For 15 crystals that contain gold we calculated the volume per atom and density with r2SCAN+D3(BJ) in VASP 6.6.1, and the table collects the results. The column with the mean atomic mass needs no calculation at all. You can read it off the formula.

| crystal | structure | volume per atom (Å³) | density (g/cm³) | mean atomic mass (u) |
|---|---|---|---|---|
| Au2Bi | cubic Laves | 21.167 | 15.8 | 200.97 |
| SrAu5 | P6/mmm | 20.961 | 14.2 | 178.75 |
| RbAu5 | P6/mmm | 21.582 | 13.7 | 178.39 |
| AuTeI | P2_1/c | 32.991 | 7.6 | 150.49 |
| AlAuTe2 | I-42d | 29.464 | 6.8 | 119.79 |
| GaAuTeSe | R3m | 25.325 | 7.8 | 118.32 |
| AlAu | CsCl type | 15.794 | 11.8 | 111.98 |
| LiAuSb | P4/nmm | 21.795 | 8.3 | 108.56 |
| AlAuTeSe | Pmm2 | 24.802 | 7.2 | 107.63 |
| AlAuIN | R3m | 20.510 | 7.4 | 91.21 |
| InAuO2 | P4/mmm | 14.675 | 9.7 | 85.95 |
| AlAuS2 | I-42d | 20.452 | 5.8 | 72.02 |
| AuHO | Aem2 | 12.346 | 9.6 | 71.33 |
| InAuF4 | Cmmm | 16.703 | 6.4 | 64.63 |
| AlAuF4 | Cmmm | 13.743 | 6.0 | 49.99 |

In general, a larger volume per atom comes with a higher mean atomic mass in this table, with some exceptions. One pair that breaks the pattern is AlAuTe2 and Au2Bi. The volume per atom of AlAuTe2 is 29.464 Å³ and that of Au2Bi is 21.167 Å³, yet the mean atomic mass of AlAuTe2, 119.79 u, is lower than the 200.97 u of Au2Bi. The volume per atom is largest for AuTeI (32.991 Å³) and smallest for AuHO (12.346 Å³). Averaged over the 4 crystals that contain tellurium, the volume per atom is 28.145 Å³. Over the remaining crystals it is 18.157 Å³. For RbAu5 and LiAuSb the volume per atom is almost equal, 21.582 Å³ versus 21.795 Å³. The mean atomic mass is not: 178.39 u versus 108.56 u.